Each row gives the calculated density, mean nearest-neighbour distance and formation energy of one of 18 crystals that contain lithium (PET-OMat-S, UPET 0.3.1).

| crystal | density (g/cm³) | mean nearest-neighbour distance (Å) | formation energy (eV/atom) |
|---|---|---|---|
| Li2NiAg4Pt (R-3m) | 9.4 | 2.66 | -0.107 |
| LiAl2AgPd4 (R-3m) | 8.4 | 2.59 | -0.666 |
| LiMgHgPd (F-43m) | 8.1 | 2.83 | -0.454 |
| LiTaN2 (R-3m) | 7.1 | 1.93 | -0.940 |
| Li2AgBi (F-43m) | 6.8 | 2.97 | -0.346 |
| LiCu2N2 (I4/mmm) | 5.6 | 1.93 | 0.387 |
| Li2MnCoAs2 (P-4m2) | 5.2 | 2.49 | -0.504 |
| LiSbSe2 (I4_1/amd) | 5.1 | 2.85 | -0.624 |
| Ba2NaLiPd2H6 (P-3m1) | 4.6 | 2.05 | -0.445 |
| NaLi4Ag3Se4 (P-43m) | 4.5 | 2.72 | -0.777 |
| CsLiBrCl (P4/nmm) | 3.3 | 2.72 | -1.911 |
| LiTiS2 (P-3m1) | 3.1 | 2.50 | -1.441 |
| Li4RhH4 (I4/m) | 2.8 | 1.82 | -0.444 |
| Li5Zr2 (R-3m) | 2.7 | 2.72 | 0.355 |
| NaLiCl2 (R-3m) | 2.1 | 2.68 | -1.943 |
| K3Na3Li6As4 (Cm) | 2.0 | 2.73 | -0.465 |
| LiSc (P4mm) | 2.0 | 3.00 | 0.113 |
| Li6Si2B (P-62m) | 1.5 | 2.46 | 0.044 |

LiCu2N2 has the highest formation energy in the table, 0.387 eV/atom, and NaLiCl2 the lowest, -1.943 eV/atom. Sorting by formation energy gives no clear order in density.